**Computed density of states near the Fermi level, change in volume per atom and distance to the site's neighbours for point defects in crystals that contain ruthenium**

I ran HSE06 calculations in the unnamed code for 8 point defects in crystals that contain ruthenium, and the table below gives the density of states near the Fermi level, change in volume per atom and distance to the site's neighbours that came out of them.

\begin{tabular}{lrrrrr}
\hline
crystal & crystal structure & defect & DOS within 0.4 eV of the Fermi level (states/eV per atom) & change in volume (\%) & mean distance to neighbours (Å) \\
\hline
Nb3Ru & P4/mmm & Sc-doped, cell of 32 atoms & 0.47 & 0.42 & 2.825 \\
RuSi & CsCl type & Ag-doped, cell of 32 atoms & 0.20 & 1.80 & 2.595 \\
TiRu & CsCl type & Nb-doped, cell of 32 atoms & 0.19 & 0.51 & 2.659 \\
CaRu4Sn6 & I-42m & Al-doped, cell of 33 atoms & 0.46 & -0.82 & 2.633 \\
Ru2B3 & P6\_3/mmc & Al-doped, cell of 40 atoms & 0.16 & 2.44 & 2.310 \\
RuO2 & P4\_2/mnm & Mo-doped, cell of 24 atoms & 0.26 & 1.38 & 1.915 \\
Mg3Sc2Ru & P4/mmm & Li-doped, cell of 54 atoms & 0.34 & -0.20 & 3.149 \\
Ru & hcp & 6.25\% V & 0.61 & -0.09 & 2.648 \\
\hline
\end{tabular}

The change in volume per atom and the density of states near the Fermi level broadly run against each other here, so that a larger change in volume per atom usually comes with a lower density of states near the Fermi level. Sc-doped Nb3Ru and Li-doped Mg3Sc2Ru go against the trend. With a change in volume per atom of 0.42 %, Sc-doped Nb3Ru lies above Li-doped Mg3Sc2Ru at -0.20 %, while its density of states near the Fermi level is higher, at 0.47 states/eV per atom against 0.34 states/eV per atom. Of all the crystals in the table, Al-doped Ru2B3 has the largest change in volume per atom, at 2.44 %, while Al-doped CaRu4Sn6 has the smallest, at -0.82 %.